### Computed elastic constant C11, volume per atom and maximum zone-centre phonon frequency without LO shift of crystals of space group P3m1 that contain nitrogen

Calculations with MACE 0.3.16 at the MACE-MPA-0 level supply the elastic constant C11, volume per atom and maximum zone-centre phonon frequency without LO shift of the 9 crystals of space group P3m1 that contain nitrogen assembled in the table.

| crystal | C11 (GPa) | volume per atom (Å³) | max. phonon at Γ, no LO shift (cm⁻¹) |
|---|---|---|---|
| HfWN | 330 | 13.6 | 398 |
| AlIn3Sb3N | 54 | 29.2 | 489 |
| MnSnSbN | 65 | 21.1 | 496 |
| Ga6Sb2P3N | 79 | 21.9 | 525 |
| ZrTiMo4N6 | 511 | 10.4 | 574 |
| AlGa2BAs2N2 | 129 | 14.9 | 581 |
| MgVN2 | 226 | 10.5 | 583 |
| Hf2TiC2N | 526 | 11.6 | 609 |
| Nb4VAlN6 | 395 | 10.2 | 682 |

On the whole, the volume per atom and the elastic constant C11 move in opposite directions: where the volume per atom is larger, the elastic constant C11 is usually lower. A counterexample is provided by Hf2TiC2N, whose volume per atom is larger than that of Nb4VAlN6 (11.6 Å³ against 10.2 Å³) while its elastic constant C11 is higher (526 GPa against 395 GPa).

ZrTiMo4N6 and MgVN2 have nearly the same volume per atom, 10.4 Å³ and 10.5 Å³, but clearly different elastic constants C11, 511 GPa and 226 GPa. The elastic constant C11 spans the range from 54 GPa for AlIn3Sb3N to 526 GPa for Hf2TiC2N.